Results for crystals of two elements: densities of states near the Fermi level

Using Quantum ESPRESSO 7.5 at the PBEsol level, we calculated the densities of states near the Fermi level of 6 crystals of two elements. The values are listed below. The geometries come from an earlier relaxation with r2SCAN. The mean atomic mass is not a result of the calculations. It follows directly from the chemical formula.

```
crystal         mean atomic mass (u)  DOS within 0.2 eV of the Fermi level (states/eV per atom)
Al3Ag2 (P-3m1)                  59.3                                                       0.33
TaCu (R-3m)                    122.2                                                       0.76
Ge3C (R3m)                      57.5                                                       0.15
TiSi2 (Fddd)                    34.7                                                       0.37
AlCu (P-1)                      45.3                                                       0.21
NbAl3 (I4/mmm)                  43.5                                                       0.35
```

The mean atomic mass and the density of states near the Fermi level do not appear to be related in any clear way for these crystals. TaCu has the highest density of states near the Fermi level in the table, at 0.76 states/eV per atom, whereas the lowest density of states near the Fermi level belongs to Ge3C, at 0.15 states/eV per atom.